## Point defects in crystals that contain silicon: distance to the site's neighbours and change in volume per atom

This page collects 10 point defects in crystals that contain silicon together with their distance to the site's neighbours and change in volume per atom, which we calculated with PBE using GPAW.

| crystal | crystal structure | defect | mean distance to neighbours (Å) | change in volume (%) |
|---|---|---|---|---|
| ZrTiSi4 | F222 | 25% Hf | 2.764 | -0.32 |
| Si2Ge3C | P3m1 | Sb-doped, cell of 24 atoms | 2.571 | 3.26 |
| MoSi2 | P6_222 | 11.1% V | 2.601 | -0.57 |
| Si | I-43m | 2.17% P | 2.358 | -0.59 |
| Si2GeC | P-4m2 | P-doped, cell of 32 atoms | 2.281 | -0.81 |
| Si7Ge | Amm2 | As-doped, cell of 32 atoms | 2.447 | -0.34 |
| Co4Si3Ge | R3 | Zn-doped, cell of 32 atoms | 2.626 | 1.81 |
| SiC | P6_3mc | In-doped, cell of 32 atoms | 2.132 | 3.08 |
| Si3Sb4 | I-43d | 16.7% Ga | 2.722 | 1.16 |
| Co3NiSi8 | Fmmm | Ru-doped, cell of 24 atoms | 2.427 | 2.30 |

The distance to the site's neighbours ranges from 2.132 Å for In-doped SiC up to 2.764 Å for ZrTiSi4 with 25% Hf. In this table the distance to the site's neighbours and the change in volume per atom show no clear relation to each other. If we separate out the 3 crystals that contain carbon, their mean distance to the site's neighbours is 2.328 Å, against 2.564 Å for the remainder of the table.